### Calculated band gap and mean nearest-neighbour distance of crystals that contain gallium

For 17 crystals that contain gallium I ran LDA calculations in SIESTA. The table shows the resulting band gap and mean nearest-neighbour distance. The mean atomic mass column comes straight from the chemical formula, not from the calculations.

| crystal | structure | band gap (eV) | mean nearest-neighbour distance (Å) | mean atomic mass (u) |
|---|---|---|---|---|
| GaBSbN | R3m | 0.00 | 1.8439 | 54.08 |
| GaAlN2 | I-42d | 3.26 | 1.8922 | 31.18 |
| Mg2AlGa3O8 | R-3m | 3.59 | 1.9428 | 29.48 |
| Ga4As3N | I-42m | 0.21 | 2.1594 | 64.71 |
| Y3AlGaIn3N8 | Cm | 1.13 | 2.2349 | 51.25 |
| GaSbAsN | R3m | 0.00 | 2.3014 | 70.10 |
| Al2GaP3 | P3m1 | 1.50 | 2.3543 | 36.10 |
| Al3Ga2InP6 | Pm | 1.31 | 2.3603 | 43.42 |
| Ga3InAsP3 | P3m1 | 0.65 | 2.3891 | 61.48 |
| Ga4In2As5P | Cm | 0.15 | 2.4460 | 76.18 |
| AlGaIn4P6 | Cm | 1.06 | 2.4511 | 61.82 |
| Al2GaIn5As2P6 | Cm | 0.61 | 2.4523 | 64.59 |
| AlGa3In4Se5S3 | Pm | 0.68 | 2.4624 | 74.15 |
| AlGaSbAs | I2_12_12_1 | 0.74 | 2.5032 | 73.35 |
| Ga2SbAs | P-4m2 | 0.00 | 2.5165 | 84.03 |
| GaAgSeS | Pm | 0.00 | 2.5297 | 72.16 |
| Ga2Tl2TeSe3 | P3m1 | 0.00 | 2.6165 | 114.09 |

Ga2Tl2TeSe3 has the largest mean nearest-neighbour distance in the table at 2.6165 Å, and GaBSbN has the smallest mean nearest-neighbour distance at 1.8439 Å. I see a tendency for a higher mean atomic mass to come with a larger mean nearest-neighbour distance, with a few entries that don't follow it. I'd point to Ga4As3N and Al3Ga2InP6 as one exception. The mean atomic mass is 64.71 u for Ga4As3N and 43.42 u for Al3Ga2InP6, while the mean nearest-neighbour distance is 2.1594 Å for Ga4As3N and 2.3603 Å for Al3Ga2InP6, so the mean nearest-neighbour distance of Ga4As3N is smaller despite its higher mean atomic mass.